## Elastic constant C11, mean nearest-neighbour distance, elastic constant C13 and minimum optical phonon frequency of crystals that contain strontium

For each of 11 crystals that contain strontium, the table gives the elastic constant C11, mean nearest-neighbour distance, elastic constant C13 and minimum optical phonon frequency as calculated with CHGNet 0.3.0 in the chgnet package.

```
crystal              C11 (GPa)  mean nearest-neighbour distance (Å)  C13 (GPa)  min. optical phonon at Γ (cm⁻¹)
SrTiRu2O6 (P4/mmm)      343.96                               2.0696      159.5                           −302.4
Sr3Zr2HfO9 (P4/mmm)     304.39                               2.2570       84.8                             20.4
Sr2ZrMnO6 (P4/mmm)      240.40                               2.1331       78.2                             21.7
Sr3HfVO7 (I4mm)         239.56                               2.1304       77.5                             67.4
Sr2TiCoO6 (P4/mmm)      166.55                               2.0973       75.4                           −209.4
Sr2MnGeO6 (P-3m1)       155.67                               2.0895       42.6                             36.9
Sr2MnSiO6 (P-3m1)       143.96                               2.0062       28.3                            −75.6
Sr3FeIrO6 (R-3c)        122.90                               2.1894       56.5                             69.9
BaSrMn2O6 (P-6m2)       110.99                               2.1114       29.0                            −75.5
Sr2MnSnO6 (P-3m1)       102.18                               2.1071       18.2                           −148.5
Sr2MnPbO6 (P-3m1)        95.95                               2.1143       22.0                            −94.4
```

As a tendency, a higher elastic constant C13 goes with a higher elastic constant C11. Sr3FeIrO6 and Sr2MnGeO6 run against this: Sr3FeIrO6 has the higher elastic constant C13 (56.5 GPa against 42.6 GPa), yet its elastic constant C11 is lower, 122.90 GPa against 155.67 GPa. The mean elastic constant C13 is 36.4 GPa over the 6 crystals that contain manganese and 90.7 GPa over the remainder. The elastic constant C13 of SrTiRu2O6 is the highest in the table, at 159.5 GPa, and that of Sr2MnSnO6 the lowest, at 18.2 GPa. The elastic constant C13 shows no steady trend down the group: Sr2MnSiO6 28.3 GPa, Sr2MnGeO6 42.6 GPa, Sr2MnSnO6 18.2 GPa, Sr2MnPbO6 22.0 GPa. In the table of phonon frequencies, a negative value stands for an imaginary frequency. Any such value means the structure is unstable as given.